We start with a table of 13 crystals that contain antimony. Its columns show the maximum zone-centre phonon frequency without LO shift, linear thermal expansion coefficient at 300 K and Grüneisen parameter, each calculated with VASP at the PBEsol level.

| crystal | max. phonon at Γ, no LO shift (cm⁻¹) | linear thermal expansion at 300 K (×10⁻⁶/K) | Grüneisen parameter at 300 K |
|---|---|---|---|
| GaInSb2 (C222) | 158 | 21 | 2.20 |
| SnSb (rock salt) | 87 | 17 | 2.02 |
| YPtSb (half-Heusler) | 186 | 10 | 1.83 |
| Li2PdSb (F-43m) | 368 | 18 | 1.74 |
| NaSbTe2 (R-3m) | 164 | 21 | 1.49 |
| KCdSb (P4/nmm) | 144 | 24 | 1.38 |
| B2SbP (P-4m2) | 704 | 4 | 0.81 |
| Ga3InSb4 (P-43m) | 207 | 6 | 0.72 |
| Ga4Sb3As (P-43m) | 231 | 6 | 0.71 |
| GaIn2Sb3 (P3m1) | 203 | 6 | 0.67 |
| BeSnSb2 (I-42d) | 495 | 5 | 0.64 |
| In3SbAs2 (I-4m2) | 203 | 5 | 0.60 |
| AlIn4Sb5 (I-4m2) | 300 | 4 | 0.41 |

The highest maximum zone-centre phonon frequency without LO shift in this table is that of B2SbP, 704 cm⁻¹, while the lowest is that of SnSb, 87 cm⁻¹. As a rule, crystals with a higher maximum zone-centre phonon frequency without LO shift have a smaller linear thermal expansion coefficient at 300 K, though there are exceptions. Compared with In3SbAs2, Li2PdSb has the higher maximum zone-centre phonon frequency without LO shift (368 cm⁻¹ against 203 cm⁻¹), yet its linear thermal expansion coefficient at 300 K of 18 ×10⁻⁶/K is larger than the 5 ×10⁻⁶/K of In3SbAs2. We see this again for NaSbTe2 and SnSb. Here NaSbTe2 has the higher maximum zone-centre phonon frequency without LO shift, 164 cm⁻¹ compared with 87 cm⁻¹ for SnSb. Even so, its linear thermal expansion coefficient at 300 K is larger, at 21 ×10⁻⁶/K as opposed to 17 ×10⁻⁶/K.